Crystals of space group R3m compared by density and density of states near the Fermi level

For 14 crystals of space group R3m we computed the density and density of states near the Fermi level at the SCAN level in VASP. The results are given in the following table. The mean atomic mass needs no calculation of this kind, since the formula fixes it.

| crystal | mean atomic mass (u) | density (g/cm³) | DOS within 0.2 eV of the Fermi level (states/eV per atom) |
|---|---|---|---|
| HfVWC2 | 87.5 | 12.28 | 0.29 |
| HfTiCN | 63.1 | 9.66 | 0.29 |
| TaNb2VN4 | 59.2 | 9.50 | 0.59 |
| V2NiPtSi2 | 68.6 | 7.79 | 0.49 |
| SiPbBi2 | 163.3 | 7.61 | 0.45 |
| TiMoC | 51.9 | 6.82 | 0.68 |
| TiNbCN | 41.7 | 6.66 | 0.34 |
| ZrTiCN | 41.3 | 6.13 | 0.29 |
| Ti4MoCN4 | 35.5 | 6.08 | 0.40 |
| SiPbSb2 | 119.7 | 6.03 | 0.44 |
| SiPbAs2 | 96.3 | 5.90 | 0.44 |
| TiCrC | 37.3 | 5.51 | 0.78 |
| AlBSb2 | 70.3 | 4.93 | 0.02 |
| Ti2AlC | 33.7 | 4.04 | 0.33 |

The density of states near the Fermi level does not follow the density in any obvious way here. The highest density of states near the Fermi level in the table belongs to TiCrC (0.78 states/eV per atom), and the lowest to AlBSb2 (0.02 states/eV per atom).